Crystals that contain yttrium: density, mean nearest-neighbour distance and formation energy

Below, 9 crystals that contain yttrium are compared by their density, mean nearest-neighbour distance and formation energy. Every entry is a calculated result, obtained with r2SCAN in VASP 6.6.1.

```json
[
  {"crystal": "LaYGe4 (P6/mmm)", "density (g/cm³)": 6.3, "mean nearest-neighbour distance (Å)": 2.77, "formation energy (eV/atom)": -0.6315},
  {"crystal": "YTaGe2 (Pmc2_1)", "density (g/cm³)": 9.1, "mean nearest-neighbour distance (Å)": 2.69, "formation energy (eV/atom)": -0.4328},
  {"crystal": "YAlNi (P-62m)", "density (g/cm³)": 5.4, "mean nearest-neighbour distance (Å)": 2.68, "formation energy (eV/atom)": -0.6128},
  {"crystal": "YMg2AsC (P4mm)", "density (g/cm³)": 4.0, "mean nearest-neighbour distance (Å)": 2.33, "formation energy (eV/atom)": -0.6455},
  {"crystal": "YScO3 (R32)", "density (g/cm³)": 4.6, "mean nearest-neighbour distance (Å)": 2.16, "formation energy (eV/atom)": -3.8475},
  {"crystal": "YTiO3 (cubic perovskite)", "density (g/cm³)": 5.3, "mean nearest-neighbour distance (Å)": 2.09, "formation energy (eV/atom)": -3.2930},
  {"crystal": "YGaIn4N6 (P3)", "density (g/cm³)": 6.4, "mean nearest-neighbour distance (Å)": 2.09, "formation energy (eV/atom)": -0.4816},
  {"crystal": "Ca2YRuO6 (C2/m)", "density (g/cm³)": 4.7, "mean nearest-neighbour distance (Å)": 2.06, "formation energy (eV/atom)": -2.7439},
  {"crystal": "Y2Ge2O7 (Fd-3m)", "density (g/cm³)": 5.9, "mean nearest-neighbour distance (Å)": 1.98, "formation energy (eV/atom)": -2.9118}
]
```

The density ranges from 4.0 g/cm³ for YMg2AsC to 9.1 g/cm³ for YTaGe2. In general, the formation energy rises with the density, though not in every case. The tendency does not hold for YTiO3 and YMg2AsC: YTiO3 has the higher density, 5.3 g/cm³ against 4.0 g/cm³, but a lower formation energy, −3.2930 eV/atom against −0.6455 eV/atom. With densities of 5.4 g/cm³ and 5.3 g/cm³, YAlNi and YTiO3 are close in density. In formation energy they are far apart, at −0.6128 eV/atom and −3.2930 eV/atom. Among the 3 entries that contain germanium, the mean density is 7.1 g/cm³. Among the other entries, it is 5.1 g/cm³.